## Calculated band gap and mean nearest-neighbour distance of crystals of three elements

The table lists the calculated band gap and mean nearest-neighbour distance of 14 crystals of three elements, obtained with r2SCAN+rVV10 in the unnamed plane-wave code. Mean atomic masses derive from the formulas, not from the calculations.

```
crystal	structure	band gap (eV)	mean atomic mass (u)	mean nearest-neighbour distance (Å)
CoPbH3	Cmcm	0.00	53.8	1.48
CdSb4Te7	P-3m1	0.28	124.4	3.02
Si2GeC3	P3m1	0.00	27.5	1.81
Be4S3O	P-43m	2.91	18.5	1.88
Hf3NbS8	P-3m1	0.00	73.7	2.51
InNi4Ge3	Im-3m	0.00	70.9	2.57
Sn2TeSe	R-3m	0.00	111.0	3.05
MgSiO3	Cmcm	6.07	20.1	1.84
PtSeO	P3m1	0.25	96.7	2.27
LaYO3	C2/m	4.35	55.2	2.30
TiNi6Si4	P-6m2	0.00	46.6	2.27
NiH2O2	P-3m1	2.64	18.5	1.18
ScInN2	P3m1	1.12	46.9	2.15
Ge2Sb2O5	P-3m1	0.00	52.1	2.28
```

The largest mean nearest-neighbour distance, 3.05 Å, belongs to Sn2TeSe, the smallest, 1.18 Å, to NiH2O2. In most cases the mean atomic mass is higher where the mean nearest-neighbour distance is larger. The tendency does not hold for Be4S3O and CoPbH3: the mean nearest-neighbour distance of Be4S3O is larger (1.88 Å against 1.48 Å), while its mean atomic mass is lower (18.5 u against 53.8 u). The mean nearest-neighbour distance of PtSeO (2.27 Å) is close to that of Ge2Sb2O5 (2.28 Å), while the mean atomic mass is 96.7 u and 52.1 u respectively.